**Computed net spin moment per atom and degree of spin polarisation near the Fermi level for a set of crystals that contain molybdenum**

Below we give the net spin moment per atom and degree of spin polarisation near the Fermi level for 12 crystals that contain molybdenum, as calculated with r2SCAN in the unnamed plane-wave code. The geometries stem from an earlier relaxation at the PBEsol level.

| crystal | net moment per atom (μB) | degree of spin polarisation (%) |
|---|---|---|
| CoRu6Mo3 (P3m1) | 0.180 | 0.69 |
| ErNbMo2 (P2/m) | 0.773 | 2.31 |
| CrMo2Si2N5 (R3m) | 0.300 | 5.41 |
| CrW2MoN4 (Cm) | 0.309 | 14.93 |
| Au7Mo (Fm-3m) | 0.501 | 22.93 |
| FeMoGe (P-62m) | 0.909 | 25.52 |
| Cr3MoAs4 (P2/m) | 1.151 | 27.34 |
| FeMoSi2 (P2_1) | 0.450 | 35.14 |
| Co2NiMo2 (I4/mmm) | 0.678 | 37.45 |
| CoCuAgMo (F-43m) | 0.337 | 39.68 |
| Fe2MoB4 (Immm) | 0.287 | 44.86 |
| Cd2MoSiO6 (Fm-3m) | 0.176 | 86.25 |

The highest degree of spin polarisation near the Fermi level belongs to Cd2MoSiO6 (86.25 %) and the lowest degree of spin polarisation near the Fermi level to CoRu6Mo3 (0.69 %). The entries do not reveal a consistent dependence of the degree of spin polarisation near the Fermi level on the net spin moment per atom.